## Calculated maximum atomic spin moment, degree of spin polarisation near the Fermi level and density of states near the Fermi level for crystals of space group Immm that contain nickel

Here are calculated maximum atomic spin moment, degree of spin polarisation near the Fermi level and density of states near the Fermi level for 7 crystals of space group Immm that contain nickel. The calculations were done with PBEsol in SIESTA 5.4.2. I took the mean atomic mass straight from the formula, not from the calculations.

```
crystal     mean atomic mass (u)  max. spin moment of an atom (μB)  degree of spin polarisation (%)  DOS within 0.2 eV of the Fermi level (states/eV per atom)
Fe4Ni3                      57.1                              2.54                             45.7                                                      0.691
Co4Ni                       58.9                              1.63                             71.9                                                      1.092
Fe2NiCu2                    59.5                              2.52                             47.4                                                      0.704
Co2Ni2Cu                    59.8                              1.60                             71.5                                                      1.159
Co2NiCu2                    60.7                              1.54                             60.1                                                      0.930
Ni2Pd                       74.6                              0.72                             82.1                                                      1.640
Co2NiCuSn2                  79.6                              0.21                              6.3                                                      1.062
```

- On the whole, mean atomic mass falls as maximum atomic spin moment rises in this table, with some exceptions.
- One case against the trend: for Fe2NiCu2 the maximum atomic spin moment is 2.52 μB and the mean atomic mass is 59.5 u, for Co4Ni the maximum atomic spin moment is 1.63 μB and the mean atomic mass is 58.9 u. The larger maximum atomic spin moment here comes with the higher mean atomic mass.
- Of all entries, Fe4Ni3 has the largest maximum atomic spin moment, at 2.54 μB, and Co2NiCuSn2 has the smallest, at 0.21 μB.